Band gap and volume per atom of crystals of space group R3m

11 crystals of space group R3m, band gap and volume per atom. All values calculated with optB88-vdW in VASP.

| crystal | band gap (eV) | volume per atom (Å³) |
|---|---|---|
| MgCdTe2 | 1.176 | 34.870 |
| CuI | 1.125 | 27.912 |
| GaSe | 0.586 | 25.365 |
| SnBiSbTe4 | 0.293 | 34.121 |
| AlInAs2 | 0.273 | 26.297 |
| Si3Sn | 0.233 | 23.959 |
| Ti7TaC4 | 0.000 | 13.398 |
| ZnInAsSe | 0.000 | 26.679 |
| Ti7NbC4 | 0.000 | 13.426 |
| AlCuS2 | 0.000 | 18.938 |
| Ga2SbAs | 0.000 | 26.781 |

In most cases, the larger the volume per atom, the larger the band gap. The tendency does not hold for ZnInAsSe and Si3Sn. Although the volume per atom of ZnInAsSe (26.679 Å³) is larger than that of Si3Sn (23.959 Å³), its band gap (0.000 eV) is smaller than that of Si3Sn (0.233 eV).